The table lists the change in volume per atom, density of states near the Fermi level and distance to the site's neighbours of 9 nitrogen-doped crystals that contain sulfur, calculated with r2SCAN in the unnamed plane-wave code.

| crystal | crystal structure | defect | change in volume (%) | DOS within 0.4 eV of the Fermi level (states/eV per atom) | mean distance to neighbours (Å) |
|---|---|---|---|---|---|
| CuAsS | Pnma | N-doped, cell of 24 atoms | −3.7 | 0.2 | 1.93 |
| PaSO | half-Heusler | N-doped, cell of 24 atoms | −1.6 | 1.3 | 2.24 |
| Ir3S8 | R-3 | N-doped, cell of 33 atoms | −2.2 | 0.2 | 2.05 |
| TiNbS4 | Cmmm | N-doped, cell of 24 atoms | −1.7 | 0.4 | 2.00 |
| La4Se3S | Pm-3m | N-doped, cell of 32 atoms | −1.2 | 0.6 | 2.72 |
| Nb3S4 | P6_3/m | N-doped, cell of 28 atoms | −2.8 | 0.4 | 2.37 |
| ZnSiCS | R3m | N-doped, cell of 28 atoms | −0.6 | 0.1 | 1.65 |
| NbS | NiAs type | N-doped, cell of 36 atoms | −1.1 | 0.6 | 2.29 |
| V5S4 | I4/m | N-doped, cell of 27 atoms | −2.1 | 0.6 | 2.15 |

In this set of crystals, the change in volume per atom varied without any apparent dependence on the density of states near the Fermi level. The change in volume per atom was largest for N-doped ZnSiCS (−0.6 %) and smallest for N-doped CuAsS (−3.7 %).